Formation energy and mean nearest-neighbour distance computed for crystals that contain lead

Here are 16 crystals that contain lead with their formation energy and mean nearest-neighbour distance. The values were calculated with PBE+D3(BJ), using GPAW. The mean atomic mass is not a result of the calculations. It follows directly from the formula.

| crystal | structure | mean atomic mass (u) | formation energy (eV/atom) | mean nearest-neighbour distance (Å) |
|---|---|---|---|---|
| SnPb3O4 | Pm | 100.5 | -1.178 | 2.210 |
| Li2PbPN | P4/mmm | 53.2 | -0.064 | 2.235 |
| SnPbO2 | P4mm | 89.5 | -1.253 | 2.248 |
| PbO | Pbcm | 111.6 | -1.121 | 2.250 |
| GePbCS | P3m1 | 81.0 | 0.399 | 2.296 |
| SiSnPb2Cl12 | C2 | 61.7 | -1.152 | 2.421 |
| TiPbI3Cl3 | P3 | 92.8 | -1.259 | 2.592 |
| VPbSe3S | P3m1 | 87.9 | -0.286 | 2.623 |
| ZrPbPBr | Pmn2_1 | 102.3 | -0.788 | 2.660 |
| Sr3PbO | Pm-3m | 97.2 | -1.530 | 2.783 |
| Al2GePbI2 | P3m1 | 97.9 | -0.223 | 2.829 |
| ZrPbTe4 | Cmc2_1 | 134.8 | -0.486 | 2.878 |
| ZnPbI4 | P3m1 | 130.0 | -0.826 | 3.048 |
| HgPbI4 | P3m1 | 152.6 | -0.752 | 3.140 |
| CdPb2I6 | P3m1 | 143.1 | -0.913 | 3.160 |
| CaPb2I6 | P3m1 | 135.1 | -1.285 | 3.201 |

I could not find any clear connection between the mean atomic mass and the formation energy in these crystals.